The table below lists the maximum atomic spin moment and maximum gap near the Fermi level of 7 point defects in crystals that contain indium, and every value in it was calculated with HSE06@PBE in GPAW 26.7.0. The geometry of each crystal was taken from a previous relaxation, which used PBE as its method.

| crystal | crystal structure | defect | max. spin moment of an atom (μB) | max. gap near the Fermi level (eV) |
|---|---|---|---|---|
| GaInAsP | Cm | P interstitial, cell of 37 atoms | 0.1 | 0.729 |
| Ga3InN4 | Pm | Ga vacancy (site 3 of 3), cell of 31 atoms | 0.2 | 0.612 |
| GaInN2 | Pmc2_1 | Ga vacancy, cell of 31 atoms | 0.2 | 0.618 |
| AlIn3N4 | Pm | In vacancy (site 2 of 3), cell of 31 atoms | 0.2 | 0.527 |
| AlGaInN3 | Cm | In vacancy (site 1 of 2), cell of 23 atoms | 0.3 | 1.289 |
| In2Ge2O7 | C2/m | 14.3% N | 0.3 | 2.195 |
| GaInO3 | P6_3/mmc | N-doped, cell of 30 atoms | 0.3 | 2.617 |

The maximum gap near the Fermi level and the maximum atomic spin moment generally go up together here: where the maximum gap near the Fermi level is larger, the maximum atomic spin moment is usually larger too. We should not expect the rule to hold for every pair. For the P interstitial in GaInAsP and the Ga vacancy in Ga3InN4, the maximum gap near the Fermi level values are 0.729 eV and 0.612 eV, so the P interstitial in GaInAsP has the larger one, but the maximum atomic spin moment values are 0.1 μB and 0.2 μB, and the maximum atomic spin moment of the P interstitial in GaInAsP is smaller.